### Calculated outward shift of the neighbours and maximum shift of a host atom for point defects in crystals that contain antimony

For 10 point defects in crystals that contain antimony, the outward shift of the neighbours and maximum shift of a host atom were computed at the rev-vdW-DF2 level with VASP 6.6.1. The values are given in the table.

```
crystal      crystal structure                                             defect  mean outward shift of neighbours (Å)  max. shift of a host atom (Å)
GeBi2Sb2Te7              P-3m1                Bi-on-Sb antisite, cell of 36 atoms                                  0.05                            0.1
ScGeSbSe4                  R3m        Se vacancy (next to 3 Ge), cell of 27 atoms                                 -0.13                            0.1
Ge2Sb2Te5                P-3m1                Te-on-Ge antisite, cell of 36 atoms                                  0.13                            0.1
GeSb2Se4                     –  Se vacancy (site 2 of 4), sheet, cell of 27 atoms                                 -0.11                            0.2
GeSb2Te4                   R3m        Te vacancy (next to 3 Sb), cell of 27 atoms                                 -0.11                            0.2
ScGe2SbTe5                P3m1                Sb-on-Sc antisite, cell of 36 atoms                                  0.11                            0.2
GeSb2S4                    R3m   Ge-on-S antisite (site 3 of 4), cell of 28 atoms                                 -0.04                            0.3
GeSb2Te2Se2                R3m        Te vacancy (next to 6 Sb), cell of 27 atoms                                 -0.15                            0.3
Bi3Sb3Se4S2               P3m1         Sb vacancy (site 3 of 3), cell of 35 atoms                                  0.04                            0.4
BSbN2                    P-3m1                        B vacancy, cell of 31 atoms                                  0.35                            0.4
```

Within this set of crystals, the outward shift of the neighbours showed no clear dependence on the maximum shift of a host atom. The outward shift of the neighbours ranged from -0.15 Å for the Te vacancy in GeSb2Te2Se2 to 0.35 Å for the B vacancy in BSbN2.